### Computed lattice parameter a, net spin moment per atom, degree of spin polarisation near the Fermi level and density of states near the Fermi level of crystals of space group Pmmm that contain palladium

Using VASP with LDA, I obtained lattice parameter a, net spin moment per atom, degree of spin polarisation near the Fermi level and density of states near the Fermi level for 6 crystals of space group Pmmm that contain palladium. These are listed in the table.

| crystal | a (Å) | net moment per atom (μB) | degree of spin polarisation (%) | DOS within 0.2 eV of the Fermi level (states/eV per atom) |
|---|---|---|---|---|
| MnFeCo3Pd3 | 3.612 | 1.224 | 0.39 | 1.3 |
| MnFe2Ni2Pd3 | 3.583 | 1.165 | 1.35 | 1.1 |
| Ni3Pd | 2.551 | 0.535 | 74.65 | 1.7 |
| Fe2PdPt | 2.646 | 1.537 | 30.14 | 0.7 |
| Fe2Ni2Pd3Rh | 3.572 | 1.114 | 36.38 | 1.0 |
| FeNi4PdPt2 | 3.560 | 0.726 | 32.58 | 1.3 |

Of all the crystals, MnFeCo3Pd3 has the largest lattice parameter a, at 3.612 Å, and Ni3Pd has the smallest, at 2.551 Å. As a rule, the degree of spin polarisation near the Fermi level is lower where the lattice parameter a is larger, though not in every case. This does not hold for Fe2Ni2Pd3Rh and Fe2PdPt. Although Fe2Ni2Pd3Rh has the larger lattice parameter a (3.572 Å against 2.646 Å), its degree of spin polarisation near the Fermi level of 36.38 % is higher than that of Fe2PdPt, 30.14 %. The lattice parameter a hardly separates MnFe2Ni2Pd3 from Fe2Ni2Pd3Rh (3.583 Å against 3.572 Å). The degree of spin polarisation near the Fermi level, however, does: 1.35 % for MnFe2Ni2Pd3, 36.38 % for Fe2Ni2Pd3Rh.